Calculated values of formation energy, volume per atom and density of states near the Fermi level are given for 13 crystals that contain titanium. The calculations used PBE in SIESTA.

| crystal | structure | formation energy (eV/atom) | volume per atom (Å³) | DOS within 0.2 eV of the Fermi level (states/eV per atom) |
|---|---|---|---|---|
| HfTiC2 | P4/nmm | -0.922 | 11.518 | 0.2 |
| TiTaN | P3m1 | -1.289 | 12.977 | 0.3 |
| TiSiGe | C2/c | -0.455 | 15.281 | 0.4 |
| TiTa2N3 | P-6m2 | -1.481 | 10.606 | 0.5 |
| TiAg | P4/nmm | -0.067 | 17.601 | 0.5 |
| TiTaSi2 | R-3m | -0.278 | 16.825 | 0.6 |
| TiGaAgRu | I-4m2 | -0.220 | 15.472 | 0.6 |
| Ti3Mo3Si4 | Amm2 | -0.583 | 14.800 | 0.8 |
| Ti3Zn5 | P4/mmm | -0.214 | 15.044 | 0.8 |
| TiAs | rock salt | -0.817 | 17.759 | 0.8 |
| ScTi6V | P-6m2 | 0.094 | 17.539 | 1.1 |
| Ti7Nb2 | P-6m2 | 0.036 | 17.508 | 1.3 |
| Ti2Co3Mo3 | Amm2 | 0.107 | 14.022 | 1.4 |

- On the whole, the density of states near the Fermi level rises with the formation energy.
- Compare TiAg with Ti3Mo3Si4: the formation energy is -0.067 eV/atom against -0.583 eV/atom, so higher for TiAg, while the density of states near the Fermi level of TiAg is lower, 0.5 states/eV per atom against 0.8 states/eV per atom.
- Values of formation energy range from -1.481 eV/atom for TiTa2N3 to 0.107 eV/atom for Ti2Co3Mo3.
- Crystals that contain tantalum (3 in the table) average -1.016 eV/atom in formation energy, and the rest -0.304 eV/atom.